### Table of films that contain tantalum with their work function and density of states near the Fermi level

For 8 films that contain tantalum, the table gives work function and density of states near the Fermi level. Everything in it was computed with BLYP in SIESTA 5.4.2. The crystal structures were relaxed beforehand with a different method, PBEsol.

| crystal | crystal structure | film | work function (eV) | DOS within 0.2 eV of the Fermi level (states/eV per atom) |
|---|---|---|---|---|
| Ta3Mo2(010) | Fmmm | 9.2 Å | 3.913 | 0.95 |
| TaNbN(11-20) | P3m1 | 6.2 Å | 2.894 | 0.73 |
| TaVWSi6(110) | I4mm | 9.0 Å | 3.621 | 0.72 |
| TiTaSi4(010) | Amm2 | 7.1 Å | 4.042 | 0.47 |
| ZrTaC2(010) | C2/m | 4.8 Å | 3.019 | 0.46 |
| TiTaCN(11-20) | R3m | 7.7 Å | 3.003 | 0.44 |
| Ta2WMoN4(010) | Cm | 7.6 Å | 3.379 | 0.44 |
| TaNbC2(11-20) | P-6m2 | 3.7 Å | 3.436 | 0.30 |

The largest work function here belongs to TiTaSi4(010), at 4.042 eV. The smallest work function belongs to TaNbN(11-20), at 2.894 eV. In this set, knowing the density of states near the Fermi level doesn't tell you much about the work function. TaNbN(11-20) and TaVWSi6(110) have nearly the same density of states near the Fermi level (0.73 states/eV per atom and 0.72 states/eV per atom), but clearly different values of work function: 2.894 eV and 3.621 eV. Taking the 3 crystals that contain nitrogen as one group, their mean work function is 3.092 eV, while the other crystals average 3.606 eV.